Table of density of states near the Fermi level, maximum atomic spin moment and degree of spin polarisation near the Fermi level for crystals of space group Cmmm

The density of states near the Fermi level, maximum atomic spin moment and degree of spin polarisation near the Fermi level in the following table are calculated values. They were obtained with LDA in GPAW 26.7.0 for 10 crystals of space group Cmmm. Before these calculations, the structures had been relaxed with another method, PBEsol. The mean atomic mass follows from the formula of each crystal, so it is not a calculated result.

| crystal | DOS within 0.2 eV of the Fermi level (states/eV per atom) | max. spin moment of an atom (μB) | degree of spin polarisation (%) | mean atomic mass (u) |
|---|---|---|---|---|
| MnCo2Pt5 | 1.20 | 3.2 | 4.54 | 143.53 |
| Fe3Co | 1.10 | 2.3 | 6.08 | 56.62 |
| AlFe2B2 | 0.64 | 1.0 | 8.43 | 32.06 |
| MnNi5 | 1.36 | 2.8 | 9.28 | 58.07 |
| MnPd5 | 1.25 | 3.6 | 20.82 | 97.84 |
| MnPt5 | 1.13 | 3.4 | 26.05 | 171.72 |
| MnNi5Pt2 | 1.54 | 3.0 | 28.75 | 92.32 |
| FeCo | 1.12 | 2.4 | 57.83 | 57.39 |
| CoAg | 1.27 | 1.7 | 76.15 | 83.40 |
| HfVSe4 | 0.67 | 1.1 | 81.42 | 90.89 |

The largest maximum atomic spin moment in the table belongs to MnPd5 and the smallest maximum atomic spin moment to AlFe2B2. If you compare the mean atomic mass and the maximum atomic spin moment column, you will see that a higher mean atomic mass mostly goes with a larger maximum atomic spin moment. HfVSe4 and FeCo go against this tendency. The mean atomic mass is 90.89 u for HfVSe4 and 57.39 u for FeCo, so it is higher for HfVSe4, but the maximum atomic spin moment of HfVSe4 is smaller: 1.1 μB compared with 2.4 μB.